Density of states near the Fermi level and Fermi velocity of crystals with the Heusler structure

For this table we took 15 crystals with the Heusler structure and ran WC calculations in Elk 10.4.9 to get their density of states near the Fermi level and Fermi velocity. Before any of this, the crystal structures had been relaxed with PBEsol. Mean atomic mass was taken straight from the formula rather than from the calculations.

```
crystal,DOS within 0.2 eV of the Fermi level (states/eV per atom),mean atomic mass (u),mean Fermi velocity (×10⁵ m/s)
TaNbAl2,1.03,81.95,4.08
NaSrHg2,0.85,127.95,5.50
TaNbSi2,0.76,82.51,4.84
MnNi2Si,0.70,50.10,3.82
SrCaHg2,0.60,132.22,6.69
TaNbMo2,0.59,116.44,8.05
Ni2AgSn,0.55,85.99,6.31
VAlCo2,0.53,48.95,2.37
SrTlHg2,0.51,173.30,8.73
LiPd2Sn,0.40,84.62,8.66
LiRh2Sn,0.30,82.87,7.29
LiCdAg2,0.30,83.77,11.85
CdAg2Au,0.28,131.28,13.57
MgCdAg2,0.26,88.11,13.74
LiAg2Sn,0.23,85.35,12.13
```

The highest density of states near the Fermi level in the table belonged to TaNbAl2 (1.03 states/eV per atom), and the lowest density of states near the Fermi level belonged to LiAg2Sn (0.23 states/eV per atom). We saw density of states near the Fermi level run against Fermi velocity in the main, so that a higher Fermi velocity usually went with a lower density of states near the Fermi level. NaSrHg2 and VAlCo2 were among the cases that broke the trend. With 5.50 ×10⁵ m/s, NaSrHg2 had a Fermi velocity that was higher than the 2.37 ×10⁵ m/s of VAlCo2, and still its density of states near the Fermi level of 0.85 states/eV per atom was higher than the 0.53 states/eV per atom of VAlCo2. We saw the same thing again with SrTlHg2 and LiRh2Sn. Of the two, SrTlHg2 had the higher Fermi velocity (8.73 ×10⁵ m/s versus 7.29 ×10⁵ m/s), and still it had the higher density of states near the Fermi level, 0.51 states/eV per atom versus 0.30 states/eV per atom. Averaged over the 3 crystals that contain niobium, the density of states near the Fermi level came to 0.79 states/eV per atom, and over the rest to 0.46 states/eV per atom.